For 10 films with (11-20) faces I calculated the ionisation energy and minimum direct gap with HSE06@PBE in GPAW. The results are in the table that follows. I did not relax the structures in this step. They had been relaxed with PBE beforehand.

| crystal | crystal structure | film | ionisation energy (eV) | minimum direct gap (eV) |
|---|---|---|---|---|
| GaBPN(11-20) | R3m | 4.8 Å | 5.8 | 1.4 |
| AlSb(11-20) | wurtzite | 6.6 Å | 5.4 | 1.5 |
| InP(11-20) | wurtzite | 14.7 Å | 5.6 | 1.6 |
| AlGa2As2P(11-20) | P3m1 | 10.0 Å | 5.6 | 1.9 |
| Al2InSb3(11-20) | P3m1 | 4.5 Å | 5.3 | 1.9 |
| AlInAsP(11-20) | R3m | 8.2 Å | 5.7 | 2.1 |
| Al2AsP(11-20) | P3m1 | 5.9 Å | 6.0 | 2.2 |
| NaS(11-20) | P6_3/mmc | 11.3 Å | 4.8 | 2.3 |
| SrPbTe2(11-20) | R-3m | 4.7 Å | 5.3 | 2.8 |
| MgZnSeS(11-20) | P3m1 | 10.1 Å | 6.7 | 3.4 |

The minimum direct gap ranges from 1.4 eV for GaBPN(11-20) to 3.4 eV for MgZnSeS(11-20). Comparing ionisation energy with minimum direct gap across these crystals gives no recognisable trend.